Films that contain silicon compared by surface energy, mean nearest-neighbour distance, density of states near the Fermi level and work function

Calculations with r2SCAN+rVV10 in the unnamed plane-wave code give the surface energy, mean nearest-neighbour distance, density of states near the Fermi level and work function shown here. The set holds 10 films that contain silicon.

| crystal | crystal structure | film | surface energy (J/m²) | mean nearest-neighbour distance (Å) | DOS within 0.2 eV of the Fermi level (states/eV per atom) | work function (eV) |
|---|---|---|---|---|---|---|
| Si2Pb3C(100) | I-4m2 | 4.1 Å | 0.70 | 2.42 | 0.2 | 4.66 |
| CoNi2Si6(100) | Immm | 7.6 Å | 1.80 | 2.30 | 0.3 | 5.04 |
| NiPdSi2(100) | Pmn2_1 | 5.1 Å | 1.81 | 2.28 | 0.4 | 4.61 |
| NiSi(100) | Pmmn | 8.8 Å | 1.91 | 2.29 | 0.4 | 4.93 |
| NiRuSi4(101) | P4/mmm | 6.4 Å | 1.42 | 2.30 | 0.4 | 5.17 |
| ThCoSi3(100) | I4mm | 12.4 Å | 1.64 | 2.40 | 0.4 | 4.00 |
| NiPtSi2(010) | Pmc2_1 | 17.4 Å | 2.51 | 2.31 | 0.4 | 4.77 |
| ZrNi2Si2(100) | I4/mmm | 9.3 Å | 2.66 | 2.34 | 0.7 | 4.67 |
| Ni3Si(311) | Cu3Au type | 6.3 Å | 2.82 | 2.26 | 0.9 | 4.83 |
| Co3Si(0001) | P6_3/mmc | 7.8 Å | 2.79 | 2.38 | 1.2 | 5.01 |

There is a tendency here. Crystals with a higher surface energy mostly show a higher density of states near the Fermi level too. One exception is CoNi2Si6(100) compared with NiRuSi4(101). The surface energy of CoNi2Si6(100) is higher (1.80 J/m² against 1.42 J/m²). Its density of states near the Fermi level, 0.3 states/eV per atom, is still lower than the 0.4 states/eV per atom of NiRuSi4(101). Compare the two ends. Ni3Si(311) shows the highest surface energy, 2.82 J/m². Si2Pb3C(100) shows the lowest surface energy, 0.70 J/m².